The 10 single layers in the following table were each treated with r2SCAN+D3(BJ) in VASP, and the table shows the calculated band gap, density of states near the Fermi level and mean nearest-neighbour distance.

| crystal | band gap (eV) | DOS within 0.2 eV of the Fermi level (states/eV per atom) | mean nearest-neighbour distance (Å) |
|---|---|---|---|
| ReMoSeS3 | 0.00 | 0.53 | 2.4040 |
| VWMoS6 | 0.00 | 0.38 | 2.3730 |
| TaWTe2S2 | 0.00 | 0.54 | 2.5304 |
| YCI | 0.00 | 0.31 | 2.2509 |
| In2BiAs | 0.00 | 0.24 | 2.8407 |
| NbTeSe | 0.00 | 1.00 | 2.6663 |
| NbMoS4 | 0.00 | 0.45 | 2.4214 |
| GaIn2SeS3 | 0.00 | 0.42 | 2.4523 |
| W2Te3S | 0.00 | 0.19 | 2.5918 |
| HfSnTe2Se2 | 0.00 | 0.16 | 2.7365 |

The mean nearest-neighbour distance ranges from 2.2509 Å for YCI to 2.8407 Å for In2BiAs. The mean nearest-neighbour distance and the density of states near the Fermi level do not appear to be related in any clear way for these crystals.